# Crystals that contain mercury and their transverse speed of sound, Poisson's ratio and elastic constant C12

Below are the transverse speed of sound, Poisson's ratio and elastic constant C12 of 12 crystals that contain mercury. All values come from MACE-MPA-0+D3(BJ) calculations run in MACE 0.3.16.

```
crystal             transverse speed of sound (km/s)  Poisson's ratio  C12 (GPa)
Zn3Cd2HgS6 (P3m1)                              1.958            0.364       51.8
Hg2GeSnP4 (I-4)                                1.879            0.368       68.6
Cu2HgSiTe4 (I-42m)                             1.701            0.342       45.8
MgHgS2 (P3m1)                                  1.604            0.394       52.4
Zn3Hg3Te5Se (P3m1)                             1.486            0.355       40.9
Cd4Hg2SeS5 (P3m1)                              1.442            0.396       45.2
Zn3Hg3Te5S (P3m1)                              1.385            0.371       42.2
ZnHg4Te5 (I-4m2)                               1.363            0.351       22.0
CdHg4S5 (I-4m2)                                1.362            0.393       35.4
CdHgTeSe (P3m1)                                1.329            0.368       38.2
Cd3Hg3Se5S (P3m1)                              1.266            0.392       41.2
HgSe (wurtzite)                                1.110            0.398       41.2
```

Where the transverse speed of sound is higher, the elastic constant C12 is usually higher too. Against this trend, ZnHg4Te5 has a higher transverse speed of sound than HgSe (1.363 km/s and 1.110 km/s), but its elastic constant C12 of 22.0 GPa is lower than the 41.2 GPa of HgSe.

The highest elastic constant C12 in the table belongs to Hg2GeSnP4, at 68.6 GPa, and the lowest to ZnHg4Te5, at 22.0 GPa. With almost equal transverse speeds of sound, 1.385 km/s for Zn3Hg3Te5S and 1.363 km/s for ZnHg4Te5, the two still differ in elastic constant C12: 42.2 GPa against 22.0 GPa.